## Data brief: effective hole mass and mean nearest-neighbour distance of crystals that contain hafnium

Below are 11 crystals that contain hafnium with their effective hole mass and mean nearest-neighbour distance. All values were calculated with PBEsol using VASP 6.6.1.

```
crystal              hole mass (mₑ)  mean nearest-neighbour distance (Å)
Mg4HfGeO8 (P3m1)               3.07                                1.901
Zr2HfSiO8 (C2/m)               2.40                                1.914
BaHfAs2O8 (P-3m1)              1.94                                1.821
ZrHfTiSiO8 (Imm2)              1.78                                1.877
Hf3SnO8 (P3m1)                 1.70                                1.928
HfSn3O8 (P2/m)                 1.51                                2.070
Ce2HfO6 (Immm)                 1.50                                2.225
Ca3HfTiO7 (I4mm)               1.33                                2.062
HfTiO4 (R-3m)                  0.63                                2.088
Hf2SiN4 (Imma)                 0.58                                1.994
Hf4Ni4GeSn3 (P-43m)            0.54                                2.570
```

- The mean nearest-neighbour distance and the effective hole mass broadly run in opposite directions: crystals with a larger mean nearest-neighbour distance generally have a smaller effective hole mass.
- For Ce2HfO6 and Hf2SiN4 the order is different: Ce2HfO6 has the larger mean nearest-neighbour distance (2.225 Å versus 1.994 Å), while its effective hole mass (1.50 mₑ) is larger than that of Hf2SiN4 (0.58 mₑ).
- Values of mean nearest-neighbour distance range from 1.821 Å for BaHfAs2O8 to 2.570 Å for Hf4Ni4GeSn3.
- With mean nearest-neighbour distance values of 1.901 Å and 1.877 Å, Mg4HfGeO8 and ZrHfTiSiO8 are nearly matched, while their effective hole mass values of 3.07 mₑ and 1.78 mₑ are not.